This table holds calculated Fermi velocity and lattice parameter c for 8 crystals of space group R3m that contain arsenic, obtained with PBE+D3(BJ) in VASP. The mean atomic mass came from the formula, not from the calculations.

```
crystal   mean atomic mass (u)  mean Fermi velocity (×10⁵ m/s)    c (Å)
InBBiAs                 102.38                            9.28  26.9751
InBSbAs                  80.58                            8.76  26.4715
AlCuAsI                  73.09                            7.17  21.0987
AlCuAsBr                 61.34                            5.98  20.5049
GaSbAsN                  70.10                            5.83  24.4279
PdPtAsI                 125.83                            5.68  18.4770
MoAsI                    99.26                            3.52  19.0549
TaAsBr                  111.93                            2.09  18.9054
```

The lowest Fermi velocity in the table belonged to TaAsBr (2.09 ×10⁵ m/s), the highest to InBBiAs (9.28 ×10⁵ m/s). Where the lattice parameter c was larger, the Fermi velocity was usually higher too. One exception was GaSbAsN: its lattice parameter c was larger than that of AlCuAsI (24.4279 Å against 21.0987 Å), yet its Fermi velocity was lower (5.83 ×10⁵ m/s against 7.17 ×10⁵ m/s).